Results for crystals with the half-Heusler structure: mean nearest-neighbour distance and minimum direct gap

Below are 10 crystals with the half-Heusler structure with their mean nearest-neighbour distance and minimum direct gap, each calculated with AM05 using VASP.

| crystal | mean nearest-neighbour distance (Å) | minimum direct gap (eV) |
|---|---|---|
| ThPtSn | 2.9148 | 0.8 |
| YPtSb | 2.8252 | 0.4 |
| ScAuGe | 2.6829 | 0.9 |
| HfPdGe | 2.6203 | 1.5 |
| ThNiSn | 2.8120 | 0.3 |
| HfNiSi | 2.4741 | 1.1 |
| ScAuSi | 2.6468 | 1.6 |
| ScAuSn | 2.7790 | 1.4 |
| ScPtSb | 2.7313 | 0.9 |
| ThPdSn | 2.9052 | 0.4 |

The table places ThPtSn at the top in mean nearest-neighbour distance with 2.9148 Å and HfNiSi at the bottom with 2.4741 Å. The minimum direct gap and the mean nearest-neighbour distance mostly run in opposite directions: a larger minimum direct gap usually comes with a smaller mean nearest-neighbour distance. Compared with ThNiSn, ThPtSn has a larger minimum direct gap (0.8 eV against 0.3 eV) and still a mean nearest-neighbour distance that is larger (2.9148 Å against 2.8120 Å).